For 12 point defects in crystals that contain carbon, the density of states near the Fermi level, distance to the site's neighbours and change in volume per atom were calculated with PBEsol, using VASP. The values are given in the table below.

| crystal | crystal structure | defect | DOS within 0.4 eV of the Fermi level (states/eV per atom) | mean distance to neighbours (Å) | change in volume (%) |
|---|---|---|---|---|---|
| TaNbSi3C5 | P3m1 | 20% N | 0.31 | 1.93 | −1.307 |
| Si5Ge2C3 | R3m | 16.7% B | 0.22 | 1.95 | 2.812 |
| NbWC | P3m1 | Fe-doped, cell of 27 atoms | 0.43 | 2.02 | −1.059 |
| NbSi2C3 | I-4m2 | Ta-doped, cell of 30 atoms | 0.37 | 2.07 | 0.020 |
| Si2GeC | Cm | 5.56% Ga | 0.15 | 2.09 | 0.338 |
| TiC | rock salt | O-doped, cell of 32 atoms | 0.19 | 2.18 | −0.221 |
| WMo3C4 | P-6m2 | O-doped, cell of 24 atoms | 0.17 | 2.20 | −0.025 |
| TiAl2Mo3C2 | P3m1 | P-doped, cell of 32 atoms | 0.48 | 2.26 | 2.781 |
| ZrTiCN | P4/mmm | Mo-doped, cell of 32 atoms | 0.34 | 2.28 | −0.071 |
| TaNb3C4 | C2/m | 6.25% H | 0.36 | 2.29 | −0.284 |
| Sr2Sc2As2C | P-6m2 | Ba-doped, cell of 28 atoms | 0.39 | 3.04 | 0.827 |
| Zr2InC | P6_3/mmc | 12.5% Al | 0.34 | 3.22 | −0.652 |

Within this table, the distance to the site's neighbours gives no clear indication of the density of states near the Fermi level. For P-doped TiAl2Mo3C2 and Mo-doped ZrTiCN, the distance to the site's neighbours is almost equal (2.26 Å and 2.28 Å), while the density of states near the Fermi level is clearly not (0.48 states/eV per atom and 0.34 states/eV per atom).